# Calculated band gaps of crystals of space group I4/mmm

The table below lists the band gaps of 12 crystals of space group I4/mmm, as calculated with TASK in GPAW 26.7.0. The geometries were not optimised in this step, having previously been relaxed with r2SCAN. The column of mean atomic mass is obtained from the formula of each crystal rather than from the calculations.

| crystal | band gap (eV) | mean atomic mass (u) |
|---|---|---|
| Sr2SiO4 | 6.0 | 38.19 |
| ZrHf2O6 | 4.7 | 60.47 |
| BaO2 | 3.9 | 56.44 |
| SrC2 | 2.6 | 37.21 |
| Zr2N2O | 2.5 | 45.29 |
| Sr2PbO4 | 2.3 | 63.78 |
| Sr2ZnN2 | 1.8 | 53.73 |
| Ca2ZnN2 | 1.5 | 34.71 |
| Ti2N2O | 1.3 | 27.95 |
| Ca2ZnAs2 | 1.2 | 59.08 |
| Ca2ZnP2 | 1.2 | 41.50 |
| Sr2HgN2 | 1.1 | 80.77 |

The mean atomic mass and the band gap show no discernible correlation here. The 6 crystals that contain oxygen have a mean band gap of 3.5 eV, compared with 1.6 eV for the remainder.